Mean nearest-neighbour distance and electron affinity of films with (110) faces

Below are 7 films with (110) faces with their mean nearest-neighbour distance and electron affinity, all computed at the PBEsol level using VASP.

```
crystal	crystal structure	film	mean nearest-neighbour distance (Å)	electron affinity (eV)
GaAs(110)	–	10 Å, As at the surface	2.44	4.26
CsI(110)	CsCl type	12.7 Å	3.86	1.50
InAgSe2(110)	I-42d	12.9 Å	2.57	4.78
Li3Sb(110)	Fm-3m	9.2 Å	2.70	2.92
LiZnN(110)	half-Heusler	10.3 Å	2.05	3.11
LuNbO4(110)	I4_1/amd	7.6 Å	1.91	3.83
V2Zn2O7(110)	C2/m	5.0 Å	1.77	5.26
```

Across the table, electron affinity and mean nearest-neighbour distance mostly move in opposite directions, a larger electron affinity usually meaning a smaller mean nearest-neighbour distance. InAgSe2(110) runs against this trend: its electron affinity is larger than that of LiZnN(110) (4.78 eV against 3.11 eV), yet its mean nearest-neighbour distance, at 2.57 Å, is larger than the 2.05 Å of LiZnN(110). In this set, the electron affinity is largest for V2Zn2O7(110) (5.26 eV) and smallest for CsI(110) (1.50 eV).